**Computed values for crystals of three elements: maximum atomic spin moment, Debye temperature and Poisson's ratio**

The table lists the maximum atomic spin moment, Debye temperature and Poisson's ratio of 7 crystals of three elements. The values were calculated with PBEsol in the unnamed code. The mean atomic mass depends only on the formula. The calculations do not affect it.

| crystal | structure | mean atomic mass (u) | max. spin moment of an atom (μB) | elastic Debye temperature (K) | Poisson's ratio |
|---|---|---|---|---|---|
| CsCr2P2 | I4/mmm | 59.8 | 1.9 | 278.5 | 0.2406 |
| Lu2Mn2O7 | Fd-3m | 52.0 | 2.4 | 573.4 | 0.2713 |
| Fe5Ni4Pt | P4/mmm | 70.9 | 2.6 | 476.1 | 0.2897 |
| NbCrN2 | Fd-3m | 43.2 | 1.9 | 626.1 | 0.3255 |
| MnNiSn | P6_3/mmc | 77.4 | 3.2 | 318.8 | 0.3348 |
| MnFe2Ge | Heusler | 59.8 | 2.5 | 399.4 | 0.3811 |
| VRuGe2 | Heusler | 74.3 | 1.9 | 268.5 | 0.4163 |

The lowest Debye temperature is found for VRuGe2, with 268.5 K. The highest is found for NbCrN2, with 626.1 K. The mean atomic mass and the Debye temperature tend to move in opposite directions. A higher mean atomic mass usually goes with a lower Debye temperature. Fe5Ni4Pt and CsCr2P2 are an exception. Fe5Ni4Pt has the higher mean atomic mass (70.9 u against 59.8 u). Yet its Debye temperature is higher, at 476.1 K against 278.5 K.